Crystals of space group Pmc2_1: maximum zone-centre phonon frequency without LO shift, bulk modulus and Young's modulus

We start from a table of 16 crystals of space group Pmc2_1. The columns give the maximum zone-centre phonon frequency without LO shift, bulk modulus and Young's modulus, which were obtained from PET-OMat-S calculations run in UPET. The mean atomic mass is not a result of the calculations. It follows directly from the chemical formula.

| crystal | max. phonon at Γ, no LO shift (cm⁻¹) | bulk modulus (GPa) | Young's modulus (GPa) | mean atomic mass (u) |
|---|---|---|---|---|
| TiCo2MoSi2 | 460 | 208 | 290.6 | 53.0 |
| CoIrSi2 | 436 | 201 | 259.7 | 76.8 |
| PtIrSi2 | 425 | 196 | 221.2 | 110.9 |
| NiRuSi2 | 432 | 191 | 260.4 | 54.0 |
| TiVCo2Si2 | 465 | 189 | 248.2 | 45.5 |
| TiWSi2 | 436 | 188 | 235.7 | 72.0 |
| TiTaSi2 | 447 | 174 | 248.2 | 71.2 |
| TaPt2Si3 | 390 | 171 | 204.3 | 109.2 |
| VPt2Si3 | 401 | 169 | 206.0 | 87.6 |
| CoPdSi2 | 405 | 166 | 205.3 | 55.4 |
| CoNiSiGe | 384 | 161 | 182.2 | 54.6 |
| TaVGe4 | 308 | 137 | 204.5 | 87.1 |
| ZrPtGe2 | 235 | 118 | 97.5 | 107.9 |
| AlGaPN | 543 | 114 | 172.1 | 35.4 |
| ZrPdGe2 | 229 | 113 | 103.7 | 85.7 |
| LiMnSnO4 | 669 | 100 | 127.0 | 34.9 |

As a rule, a higher maximum zone-centre phonon frequency without LO shift tends to come with a lower mean atomic mass in this table, though not in every case. A departure from this is found for PtIrSi2 and ZrPdGe2. Although the maximum zone-centre phonon frequency without LO shift of PtIrSi2 is higher (425 cm⁻¹ versus 229 cm⁻¹), its mean atomic mass is higher (110.9 u versus 85.7 u).